## Table of defect formation energy and outward shift of the neighbours: point defects in crystals that contain antimony

For this table we calculated the defect formation energy and outward shift of the neighbours of 11 point defects in crystals that contain antimony, using PET-OMat-S+D3(BJ) as implemented in UPET 0.3.1.

| crystal | crystal structure | defect | defect formation energy (eV) | mean outward shift of neighbours (Å) |
|---|---|---|---|---|
| NaSbO3 | R-3 | Na vacancy, cell of 39 atoms | 4.67 | 0.024 |
| Ga5InSbAs5 | P3m1 | Sb-on-Ga antisite (site 5 of 5), cell of 36 atoms | 1.87 | 0.249 |
| BiSb3Te3Se3 | R3m | Sb vacancy (site 3 of 3), cell of 29 atoms | 1.62 | 0.066 |
| BiSbTe2 | P3m1 | Te vacancy (site 1 of 6), cell of 35 atoms | 1.49 | −0.080 |
| Sb2TeSeS | R3m | Se-on-Sb antisite (6-fold site), cell of 35 atoms | 1.34 | −0.148 |
| BiSbS3 | P2_1/m | S-on-Sb antisite, cell of 30 atoms | 1.34 | 0.049 |
| AlGaIn4Sb6 | Pm | Sb-on-In antisite (site 4 of 4), cell of 24 atoms | 1.20 | 0.099 |
| Sb6Te8S | C2/m | Sb vacancy (next to 6 Te), cell of 29 atoms | 1.15 | −0.083 |
| Bi3SbTe6 | – | Te-on-Bi antisite (site 3 of 3), sheet, cell of 20 atoms | 1.07 | −0.069 |
| Sb2Te2Se | R-3m | Te-on-Se antisite, +2% biaxial strain in the (0001) plane, cell of 35 atoms | 0.43 | 0.069 |
| Y4Bi3Sb | Pm-3m | Sb-on-Bi antisite, cell of 32 atoms | −0.56 | −0.033 |

In this table, defect formation energy and outward shift of the neighbours do not appear to be related in any clear way. For the defect energies, the defects are neutral and atoms are taken from or returned to the pure elements.